Calculated distance to the site's neighbours, substitution energy and gap between filled and empty levels, point defects in crystals that contain oxygen

For 16 point defects in crystals that contain oxygen, the distance to the site's neighbours, substitution energy and gap between filled and empty levels were calculated with r2SCAN using the unnamed code. The results are tabulated below.

```
crystal    crystal structure                            defect  mean distance to neighbours (Å)  substitution energy (eV)  gap between filled and empty levels (eV)
BaWO4                 I4_1/a         S-doped, cell of 24 atoms                           2.1893                       3.1                                     3.859
BiVO4                 I4_1/a        In-doped, cell of 24 atoms                           2.3380                      −0.5                                     2.239
MgZnGe2O6                 R3         N-doped, cell of 40 atoms                           1.9732                       4.9                                     1.827
ZrO2                  P2_1/c        Mo-doped, cell of 24 atoms                           2.1139                       5.7                                     1.698
MgZn3O4                 P3m1        Se-doped, cell of 32 atoms                           2.3394                       3.3                                     0.843
LaVO4                 P2_1/c         P-doped, cell of 24 atoms                           1.7655                       6.4                                     0.743
Al3GaO6                   R3        Ge-doped, cell of 40 atoms                           2.0759                       3.5                                     0.546
ZnMoO4                     –  B-doped, sheet, cell of 36 atoms                           1.7379                       0.0                                     0.377
Sr2SnO4                 Cmce        Bi-doped, cell of 28 atoms                           2.1965                       3.5                                     0.316
NbInO4                  P2/c        Si-doped, cell of 24 atoms                           1.8583                       0.2                                     0.120
SrWO4                 I4_1/a        Sc-doped, cell of 24 atoms                           2.3137                       1.9                                     0.085
GeSnO4                  P2/c         H-doped, cell of 24 atoms                           2.0922                       4.8                                     0.000
YGaO3                   Pnma        Sn-doped, cell of 40 atoms                           2.1211                       3.6                                     0.000
MoO2                fluorite         P-doped, cell of 48 atoms                           2.2885                       7.2                                     0.000
Y2AgAuO4               P-6m2        Sn-doped, cell of 32 atoms                           2.1653                       6.7                                     0.000
MgZn7O8                 P3m1         P-doped, cell of 48 atoms                           2.2618                       5.0                                     0.000
```

No clear tendency linked the substitution energy to the distance to the site's neighbours among these crystals. S-doped BaWO4 and Sn-doped Y2AgAuO4 had nearly the same distance to the site's neighbours (2.1893 Å and 2.1653 Å) but clearly different values of substitution energy (3.1 eV and 6.7 eV).

The defect energies were calculated for neutral defects, with atoms exchanged with the pure elements.